Computed mean nearest-neighbour distance and surface energy for films with (111) faces that contain copper

The table below lists the calculated mean nearest-neighbour distance and surface energy of 7 films with (111) faces that contain copper. All values were obtained with EAM in LAMMPS.

```
crystal     crystal structure    film  mean nearest-neighbour distance (Å)  surface energy (J/m²)
Co3Cu(111)         Cu3Au type   6.1 Å                                 2.49                   1.84
NiCu3(111)         Cu3Au type   8.2 Å                                 2.52                   1.54
AlCu3(111)         Cu3Au type   4.3 Å                                 2.52                   1.40
Cu3Au(111)         Cu3Au type   4.4 Å                                 2.52                   1.32
CuAu3(111)         Cu3Au type   9.2 Å                                 2.69                   1.26
Cu(111)                   fcc  16.4 Å                                 2.54                   1.24
Al2Cu(111)       antifluorite   6.6 Å                                 2.44                   1.05
```

Among these crystals, Co3Cu(111) has the highest surface energy at 1.84 J/m², while Al2Cu(111) has the lowest at 1.05 J/m². Across these crystals, knowing the mean nearest-neighbour distance says little about the surface energy.